# Table of volume per atom, density and formation energy for crystals that contain lithium

The table lists the volume per atom, density and formation energy of 15 crystals that contain lithium, calculated with PET-MAD-S 1.6+D3(BJ) in UPET. Unlike the other columns, the mean atomic mass requires no calculation, only the formula.

```
crystal        structure  volume per atom (Å³)  density (g/cm³)  mean atomic mass (u)  formation energy (eV/atom)
Li2InBiS4           C2/m                  19.6            4.931                    58                      -1.067
Li2LaBiS4           C2/m                  21.7            4.681                    61                      -1.572
Li2ScBiS4           C2/m                  19.2            4.277                    50                      -1.531
LiSbS2            P4/mmm                  19.5            4.098                    48                      -0.797
LiBiCl4             C2/m                  25.5            3.884                    60                      -1.495
LiSbS2              C2/c                  20.8            3.853                    48                      -0.866
LiBeAs            P4/nmm                  13.9            3.619                    30                      -0.595
LiAgSb2F12          R-3m                  16.9            3.590                    37                      -2.450
Li2Te       antifluorite                  22.1            3.550                    47                      -1.219
Li6SbAs           P4/mmm                  15.2            3.252                    30                      -0.792
Li2MgCdF6         P4/mmm                  14.1            3.126                    26                      -2.815
Na2LiF3             Immm                  10.6            2.857                    18                      -3.047
LiAsCl6              R-3                  21.7            2.820                    37                      -0.967
Na3LiS4            P-3m1                  19.8            2.135                    26                      -1.098
Li3NbS4            P-43m                  26.7            1.878                    30                      -1.330
```

The highest density in the table belongs to Li2InBiS4 (4.931 g/cm³), the lowest to Li3NbS4 (1.878 g/cm³). The density and the mean atomic mass broadly increase together across the table. Na2LiF3 and Li3NbS4 depart from this. Na2LiF3 has the higher density (2.857 g/cm³ against 1.878 g/cm³), yet its mean atomic mass is lower (18 u against 30 u). Density is the mean atomic mass over the volume per atom. The atoms of Li3NbS4 are heavier, but its volume per atom, 26.7 Å³, exceeds that of Na2LiF3, 10.6 Å³, by enough to make Li3NbS4 the less dense crystal. A further exception is LiBeAs, which has a higher density than LiAsCl6 (3.619 g/cm³ against 2.820 g/cm³), yet its mean atomic mass is lower: 30 u against 37 u. The lower density of LiAsCl6 follows from the room its atoms occupy, 21.7 Å³ per atom against 13.9 Å³ for LiBeAs. This outweighs their greater mass, since density is mean atomic mass divided by volume per atom. Na2LiF3 and LiAsCl6 have nearly the same density, 2.857 g/cm³ and 2.820 g/cm³, but clearly different mean atomic masses, 18 u and 37 u.